Crystals that contain silicon compared by minimum direct gaps

The table lists the minimum direct gaps of 11 crystals that contain silicon, calculated with PBEsol in VASP. Before the calculations, the structures were relaxed using PBE. Values of the mean atomic mass follow from the composition and were not obtained from the calculations. It should be kept in mind that these calculations do not establish whether each crystal can be made, and some are known only on paper.

| crystal | minimum direct gap (eV) | mean atomic mass (u) |
|---|---|---|
| SiO2 (Pna2_1) | 5.6 | 20 |
| Al2SiO5 (P-1) | 5.3 | 20 |
| ZrSi2O6 (C222) | 5.2 | 27 |
| SiGeN2O (P2_1) | 3.6 | 29 |
| Zr3SiO8 (P-4m2) | 1.6 | 36 |
| Si10GeSn (Cm) | 0.4 | 39 |
| HfSi2SnO8 (Cmmm) | 2.5 | 40 |
| Cr2MoSi6 (C222) | 0.4 | 41 |
| Lu2Si3N4O3 (P-42_1m) | 3.2 | 45 |
| Si3Ge2 (R3m) | 0.7 | 46 |
| Si4Ge5Sn (I-4m2) | 0.2 | 59 |

The minimum direct gap ranges from 0.2 eV for Si4Ge5Sn to 5.6 eV for SiO2. The mean atomic mass and the minimum direct gap tend to change in opposite directions: crystals with a higher mean atomic mass mostly have a smaller minimum direct gap. This does not hold for Lu2Si3N4O3 and Si10GeSn: Lu2Si3N4O3 has the higher mean atomic mass of the two, 45 u compared with 39 u, while its minimum direct gap of 3.2 eV is larger than the 0.4 eV of Si10GeSn. For the 7 crystals that contain oxygen, the mean minimum direct gap is 3.9 eV. The rest have a mean of 0.4 eV.